## Volume per atom and density across crystals that contain tantalum

The table below lists the volume per atom and density of 11 crystals that contain tantalum, calculated with PBEsol in the unnamed plane-wave code. The mean atomic mass needs no calculation, since the formula alone fixes it.

| crystal | structure | volume per atom (Å³) | density (g/cm³) | mean atomic mass (u) |
|---|---|---|---|---|
| TaNb | R-3m | 18.14 | 12.536 | 136.9 |
| Ta4W | I4/m | 17.22 | 17.502 | 181.5 |
| TaAgW2 | Cmm2 | 16.35 | 16.670 | 164.1 |
| ZrTaSi2 | P2_1/m | 16.04 | 8.501 | 82.1 |
| TaVSi2As2 | P4mm | 14.91 | 8.128 | 73.0 |
| Ta3Nb3Co4Cu2 | I4/mmm | 13.94 | 11.759 | 98.7 |
| TaC | P3m1 | 13.72 | 11.674 | 96.5 |
| TiTa5Si3C3 | Cm | 13.60 | 10.914 | 89.4 |
| TaSi4C5 | Imm2 | 11.01 | 5.330 | 35.3 |
| HfTa2Nb3N6 | Amm2 | 10.59 | 11.807 | 75.3 |
| TaNb4N5 | I4/mmm | 10.52 | 9.824 | 62.3 |

A larger volume per atom tends to come with a higher mean atomic mass in this table. TaVSi2As2 does not fit this tendency. Its volume per atom is larger than that of TiTa5Si3C3 (14.91 Å³ against 13.60 Å³), yet its mean atomic mass is lower (73.0 u against 89.4 u). The volume per atom ranges from 10.52 Å³ for TaNb4N5 up to 18.14 Å³ for TaNb.